## Calculated formation energy, mean nearest-neighbour distance, density of states near the Fermi level and density of crystals of space group P4/mmm

For 9 crystals of space group P4/mmm, formation energy, mean nearest-neighbour distance, density of states near the Fermi level and density were calculated with r2SCAN in GPAW and are tabulated below.

| crystal | formation energy (eV/atom) | mean nearest-neighbour distance (Å) | DOS within 0.2 eV of the Fermi level (states/eV per atom) | density (g/cm³) |
|---|---|---|---|---|
| BaSbPO2 | -1.160 | 2.391 | 0.4 | 5.8 |
| TiTaNbAl5 | -0.388 | 2.793 | 0.3 | 5.9 |
| HfNbRu2Mo4 | 0.087 | 2.736 | 1.0 | 11.2 |
| CdSnTeSe | -0.402 | 2.991 | 0.2 | 6.6 |
| Cd7Sn | 0.065 | 3.112 | 0.4 | 8.4 |
| AlCd7 | 0.079 | 3.072 | 0.3 | 8.0 |
| Cs2InAuI6 | -1.114 | 3.167 | 0.1 | 5.3 |
| ZnAgH2 | 0.479 | 1.909 | 0.2 | 6.3 |
| NiMo | 0.047 | 2.621 | 1.0 | 9.9 |

The density spans from 5.3 g/cm³ for Cs2InAuI6 to 11.2 g/cm³ for HfNbRu2Mo4. A higher density mostly goes with a higher density of states near the Fermi level. An exception: CdSnTeSe has the higher density (6.6 g/cm³ against 5.8 g/cm³ for BaSbPO2) but a lower density of states near the Fermi level (0.2 states/eV per atom against 0.4 states/eV per atom).